Band gap and electron affinity for a set of films with (11-20) faces that contain chlorine: calculated values

The following table contains 13 films with (11-20) faces that contain chlorine. For each, the band gap and electron affinity were computed with PBE in VASP.

```json
[
  {"crystal": "Ca2NCl(11-20)", "crystal structure": "P-3m1", "film": "5.4 Å", "band gap (eV)": 0.5, "electron affinity (eV)": 2.229},
  {"crystal": "Sn2SbCl(11-20)", "crystal structure": "R-3m", "film": "4.5 Å", "band gap (eV)": 0.5, "electron affinity (eV)": 3.911},
  {"crystal": "CuAgCl2(11-20)", "crystal structure": "P3m1", "film": "5.9 Å", "band gap (eV)": 1.5, "electron affinity (eV)": 4.034},
  {"crystal": "Sr3Ge2PbCl12(11-20)", "crystal structure": "–", "film": "8 Å, Ge at the surface", "band gap (eV)": 3.3, "electron affinity (eV)": 3.120},
  {"crystal": "Na2BrCl(11-20)", "crystal structure": "R-3m", "film": "10.4 Å", "band gap (eV)": 3.8, "electron affinity (eV)": 2.215},
  {"crystal": "RbLaCl4(11-20)", "crystal structure": "R-3m", "film": "7.6 Å", "band gap (eV)": 3.9, "electron affinity (eV)": 3.170},
  {"crystal": "CsNaCl2(11-20)", "crystal structure": "R-3m", "film": "6.7 Å", "band gap (eV)": 4.0, "electron affinity (eV)": 1.505},
  {"crystal": "Sr2IBrCl2(11-20)", "crystal structure": "R3m", "film": "4.8 Å", "band gap (eV)": 4.1, "electron affinity (eV)": 2.261},
  {"crystal": "K4NaCl5(11-20)", "crystal structure": "R-3m", "film": "8.8 Å", "band gap (eV)": 4.3, "electron affinity (eV)": 1.580},
  {"crystal": "CsK3Cl4(11-20)", "crystal structure": "R-3m", "film": "4.6 Å", "band gap (eV)": 4.5, "electron affinity (eV)": 1.427},
  {"crystal": "CsMgCl3(11-20)", "crystal structure": "P6_3/mmc", "film": "14.9 Å", "band gap (eV)": 4.7, "electron affinity (eV)": 2.081},
  {"crystal": "Ca2ClF3(11-20)", "crystal structure": "R3m", "film": "3.9 Å", "band gap (eV)": 5.3, "electron affinity (eV)": 1.767},
  {"crystal": "LiCl(11-20)", "crystal structure": "wurtzite", "film": "13.7 Å", "band gap (eV)": 5.9, "electron affinity (eV)": 1.710}
]
```

Of the crystals in the table, CuAgCl2(11-20) has the largest electron affinity at 4.034 eV, and CsK3Cl4(11-20) the smallest at 1.427 eV. As a rule, the crystals whose band gap is larger are those whose electron affinity is smaller. The tendency is not without exceptions. The tendency does not hold for CsMgCl3(11-20) and CsNaCl2(11-20): with 4.7 eV the band gap of CsMgCl3(11-20) is larger than the 4.0 eV of CsNaCl2(11-20), while the electron affinity of CsMgCl3(11-20), 2.081 eV, is larger than that of CsNaCl2(11-20), 1.505 eV. The comparison of RbLaCl4(11-20) with Ca2NCl(11-20) gives a further counterexample. Here RbLaCl4(11-20) has the larger band gap (3.9 eV versus 0.5 eV), and its electron affinity, at 3.170 eV, is nevertheless larger than the value of 2.229 eV for Ca2NCl(11-20). For the 3 crystals that contain caesium, the electron affinity averages 1.671 eV. The corresponding figure for the other crystals is 2.600 eV.